## Volume per atom and maximum zone-centre phonon frequency without LO shift in crystals that contain lead

Below you find the volume per atom and maximum zone-centre phonon frequency without LO shift of 9 crystals that contain lead. None of these values were measured. They were calculated with AM05 in SIESTA. One column is different from the others. The mean atomic mass comes from the formula, not from the calculations.

| crystal | structure | volume per atom (Å³) | mean atomic mass (u) | max. phonon at Γ, no LO shift (cm⁻¹) |
|---|---|---|---|---|
| LaPb3 | Cu3Au type | 29.78 | 190.13 | 115.43 |
| Pb3Te2Se | P-3m1 | 32.35 | 159.30 | 129.42 |
| BaPbPI | Pmm2 | 47.33 | 125.60 | 258.59 |
| PbS | rock salt | 26.40 | 119.63 | 82.97 |
| Ga4Pb | P4/nbm | 21.80 | 97.22 | 172.93 |
| Si2Ge3Pb | I-4m2 | 24.76 | 80.21 | 370.68 |
| CuPbO2 | P4/mmm | 13.44 | 75.69 | 490.70 |
| Ca3PbO | Pm-3m | 22.41 | 68.69 | 285.46 |
| CaSn2PbO6 | P4/mmm | 13.59 | 58.07 | 800.37 |

Which crystal has the largest volume per atom? The answer is BaPbPI, with 47.33 Å³. The smallest volume per atom is found for CuPbO2, with 13.44 Å³. A pattern appears when we sort by volume per atom. As the volume per atom becomes larger, the mean atomic mass mostly becomes higher. Some crystals may break the pattern.

The trend has exceptions, and BaPbPI and LaPb3 are one example. BaPbPI has a larger volume per atom than LaPb3 (47.33 Å³ versus 29.78 Å³). Still, the mean atomic mass of BaPbPI is lower (125.60 u versus 190.13 u). Let us compare averages. The 3 crystals that contain oxygen have a mean volume per atom of 16.48 Å³. The rest have a mean volume per atom of 30.40 Å³.